**Crystals of two elements and their density, Young's modulus, bulk modulus and volume per atom**

This table collects density, Young's modulus, bulk modulus and volume per atom for 17 crystals of two elements, each calculated with PBE in CP2K 2026.2. Densities from PBE are usually slightly too low, because the volumes it gives are slightly larger than measured.

<table>
<tr><th>crystal</th><th>structure</th><th>density (g/cm³)</th><th>Young's modulus (GPa)</th><th>bulk modulus (GPa)</th><th>volume per atom (Å³)</th></tr>
<tr><td>Al2O3</td><td>R-3</td><td>3.681</td><td>312.14</td><td>185</td><td>9.198</td></tr>
<tr><td>SrSi2</td><td>I4_1/amd</td><td>3.476</td><td>91.64</td><td>55</td><td>22.896</td></tr>
<tr><td>OsSe2</td><td>Pnnm</td><td>10.142</td><td>229.87</td><td>142</td><td>19.003</td></tr>
<tr><td>AlAs</td><td>wurtzite</td><td>3.586</td><td>98.68</td><td>67</td><td>23.593</td></tr>
<tr><td>ZnSe</td><td>rock salt</td><td>6.146</td><td>89.38</td><td>71</td><td>19.502</td></tr>
<tr><td>AlGa</td><td>R-3m</td><td>4.574</td><td>26.11</td><td>60</td><td>17.553</td></tr>
<tr><td>AuPd</td><td>CsCl type</td><td>15.045</td><td>83.94</td><td>154</td><td>16.743</td></tr>
<tr><td>SiC</td><td>rock salt</td><td>4.004</td><td>475.10</td><td>247</td><td>8.315</td></tr>
<tr><td>ScCd</td><td>CsCl type</td><td>5.864</td><td>81.98</td><td>67</td><td>22.280</td></tr>
<tr><td>Ga2Au</td><td>antifluorite</td><td>9.361</td><td>46.81</td><td>71</td><td>19.891</td></tr>
<tr><td>Li3Ga</td><td>Fm-3m</td><td>2.295</td><td>41.17</td><td>26</td><td>16.382</td></tr>
<tr><td>Nb2S5</td><td>C2/m</td><td>2.706</td><td>34.34</td><td>30</td><td>30.342</td></tr>
<tr><td>ScP</td><td>rock salt</td><td>3.357</td><td>159.63</td><td>99</td><td>18.778</td></tr>
<tr><td>LuPd3</td><td>Cu3Au type</td><td>11.963</td><td>153.69</td><td>135</td><td>17.151</td></tr>
<tr><td>YP</td><td>P6_3/mmc</td><td>3.558</td><td>55.51</td><td>67</td><td>27.975</td></tr>
<tr><td>ZrZn3</td><td>Fm-3m</td><td>7.213</td><td>71.04</td><td>94</td><td>16.539</td></tr>
<tr><td>TaW5</td><td>Cmmm</td><td>18.655</td><td>348.43</td><td>286</td><td>16.321</td></tr>
</table>

On the whole, bulk modulus follows density: where the density is higher, the bulk modulus tends to be higher. Compare AlGa with ScP. AlGa has the higher density, 4.574 g/cm³ against 3.357 g/cm³, and still its bulk modulus of 60 GPa is lower than the 99 GPa of ScP. Likewise, Ga2Au has a higher density than Al2O3, 9.361 g/cm³ compared with 3.681 g/cm³, while its bulk modulus is lower, with 71 GPa for Ga2Au and 185 GPa for Al2O3.